Worked example on crystals that contain lithium: effective electron mass and minimum direct gap

The values in the table were not taken from experiment but calculated with LDA (VWN) in FLEUR: they gave the effective electron mass and minimum direct gap of 14 crystals that contain lithium. The structures used here had first been relaxed with a different method, PBEsol. The column for mean atomic mass did not come from the calculations. It was worked out from the formula.

| crystal | mean atomic mass (u) | electron mass (mₑ) | minimum direct gap (eV) |
|---|---|---|---|
| LiF (rock salt) | 12.97 | 0.909 | 8.991 |
| Na2Li3F5 (I4/mmm) | 16.18 | 0.795 | 6.713 |
| LiScO2 (I4_1/amd) | 20.97 | 0.674 | 3.833 |
| SrLi4Se2I2 (P4/mmm) | 58.57 | 0.549 | 1.923 |
| CaLiH3 (cubic perovskite) | 10.01 | 0.456 | 2.059 |
| Li3Bi (Fm-3m) | 57.45 | 0.356 | 1.119 |
| Li2Te (antifluorite) | 47.16 | 0.351 | 3.099 |
| LiInO2 (R-3m) | 38.44 | 0.328 | 2.487 |
| LiBeP (P4/nmm) | 15.64 | 0.321 | 1.543 |
| LiZnP (half-Heusler) | 34.43 | 0.315 | 1.538 |
| NaLiSe (P4/nmm) | 36.30 | 0.245 | 2.346 |
| LiBC (P6_3/mmc) | 9.92 | 0.178 | 1.324 |
| BaLiAs (P-6m2) | 73.06 | 0.118 | 0.495 |
| LiInC (P6_3/mmc) | 44.59 | 0.058 | 0.355 |

Of all entries, LiF had the largest effective electron mass (0.909 mₑ) and LiInC the smallest effective electron mass (0.058 mₑ). As a rule, though not without exceptions, the crystals with the larger minimum direct gap were also those with the larger effective electron mass.

Comparing NaLiSe with Li3Bi gave a counterexample. The minimum direct gap of NaLiSe, 2.346 eV, was larger than that of Li3Bi, 1.119 eV, whereas its effective electron mass, 0.245 mₑ, was smaller than the 0.356 mₑ found for Li3Bi. Another departure appeared when Li2Te was compared with SrLi4Se2I2. Although Li2Te had a larger minimum direct gap (3.099 eV versus 1.923 eV), the effective electron mass we obtained for it, 0.351 mₑ, was smaller than that of SrLi4Se2I2, which was 0.549 mₑ.